**Sheets that contain tellurium: effective electron mass and effective hole mass**

For this exercise we computed the effective electron mass and effective hole mass of 9 sheets that contain tellurium with PBE, using CP2K 2026.2, and collected the results in the following table.

| crystal | electron mass (mₑ) | hole mass (mₑ) |
|---|---|---|
| Bi3Sb3Te6Se2S | 0.11 | 0.453 |
| W2TeSe3 | 0.39 | 0.451 |
| WTeSe | 0.33 | 0.432 |
| GeBi2Te3Se | 0.10 | 0.763 |
| GeSnBi4Te8 | 0.10 | 0.659 |
| Sc2Te2Se | 0.54 | 0.190 |
| BiSbTe3 | 0.09 | 0.541 |
| InBi2SbTe6 | 0.26 | 0.564 |
| BiSb3Te4SeS | 0.10 | 0.556 |

The effective hole mass ranges from 0.190 mₑ for Sc2Te2Se up to 0.763 mₑ for GeBi2Te3Se. There is a general tendency in the table for the effective hole mass to decrease as the effective electron mass increases. Not every pair follows the trend. Compare GeBi2Te3Se and BiSbTe3: the effective electron mass is 0.10 mₑ for GeBi2Te3Se and 0.09 mₑ for BiSbTe3, while the effective hole mass is 0.763 mₑ and 0.541 mₑ, so here the effective hole mass is larger for the crystal whose effective electron mass is larger.